**Minimum direct gap and mean nearest-neighbour distance computed for crystals that contain hafnium**

Listed below are minimum direct gap and mean nearest-neighbour distance for 18 crystals that contain hafnium. None of the values is measured, since all come from PBEsol calculations in GPAW.

```
crystal      structure  minimum direct gap (eV)  mean nearest-neighbour distance (Å)
HfSiO4          P4/nbm                      4.0                                1.764
ZrHfSi2O8         P422                      3.6                                1.764
HfSi4C5           P3m1                      1.3                                1.919
CaHfAl2O6          R32                      3.8                                1.935
Hf3TiO8          I-42m                      3.5                                1.979
ZrHf2GeO8         P2/m                      2.5                                2.003
Hf2N2O          I4/mmm                      2.1                                2.023
HfO2          I4_1/amd                      4.6                                2.061
NaHfTiBiO6       F-43m                      1.3                                2.116
KLaHfTiO6        F-43m                      2.4                                2.130
Hf3TiO8           Cmmm                      1.7                                2.131
La4Hf3O12          R-3                      4.2                                2.135
SrHfTiPbO6       F-43m                      2.6                                2.140
KLaHf2O6         I-42m                      4.1                                2.182
CsKHfF6           P3m1                      7.2                                2.202
HfGeSO2         P4/mmm                      1.0                                2.285
ZrHfSe2S2           C2                      1.9                                2.428
Cs4HfPbCl12       R-3m                      1.7                                2.751
```

Within this table, the minimum direct gap and the mean nearest-neighbour distance show no evident correlation.